Computed mean nearest-neighbour distance and surface energy for films that contain nitrogen

For each of 12 films that contain nitrogen, the table shows the mean nearest-neighbour distance and surface energy. These are calculated values (SevenNet-l3i5, SevenNet).

```
crystal          crystal structure    film  mean nearest-neighbour distance (Å)  surface energy (J/m²)
Hf2CN(100)                    C2/m  14.6 Å                                2.224                   2.73
HfN(11-20)               NiAs type   9.4 Å                                2.177                   1.96
Sc4InN5(010)                  Immm   4.5 Å                                2.173                   0.91
Hf4C3N(11-20)                 R-3m   6.6 Å                                2.160                   2.88
Sc5InN6(100)                  C2/m   4.8 Å                                2.154                   2.63
Sc3AlInN5(110)                I4mm   8.9 Å                                2.126                   0.77
ZrHf2CN2(10-10)              P-3m1   5.6 Å                                2.099                   2.56
HfTiCN(11-20)                  R3m   4.7 Å                                2.098                   3.06
TiN(001)                 rock salt  14.7 Å                                2.088                   1.63
Ti2N(001)                 I4_1/amd  11.0 Å                                2.059                   1.61
TaMoCN(11-20)                 P3m1   5.9 Å                                2.055                   1.57
WMoN(110)                   I4_1md   6.0 Å                                2.002                   2.46
```

The highest surface energy belongs to HfTiCN(11-20) (3.06 J/m²), the lowest surface energy to Sc3AlInN5(110) (0.77 J/m²). Sorting by surface energy leaves the mean nearest-neighbour distance scattered without a visible pattern. In the table, 5 crystals contain hafnium. Their mean surface energy is 2.64 J/m², compared with 1.65 J/m² for the rest.